Elastic constant C12 and Young's modulus of crystals of space group P6_3/mmc that contain aluminium

All elastic constant C12 and Young's modulus values in the following table come from PBEsol calculations in VASP. The table covers 10 crystals of space group P6_3/mmc that contain aluminium.

```
crystal	C12 (GPa)	Young's modulus (GPa)
SrAl2Bi2	29	58.29
SrAl2As2	34	95.13
Al	60	80.85
Nb2Al3Ni	71	277.78
LaAl3C3	74	280.98
AlCuO2	77	214.43
Hf2AlN	84	282.47
Ti3Al	92	154.91
ScAl3C3	109	333.77
Nb2AlN	136	299.47
```

I see a tendency for elastic constant C12 and Young's modulus to go up together, with some exceptions. Compare Ti3Al with LaAl3C3: with elastic constant C12 values of 92 GPa and 74 GPa, the elastic constant C12 of Ti3Al is higher. Its Young's modulus, however, is lower, at 154.91 GPa against 280.98 GPa. No crystal in the table has a Young's modulus above that of ScAl3C3 (333.77 GPa) or below that of SrAl2Bi2 (58.29 GPa).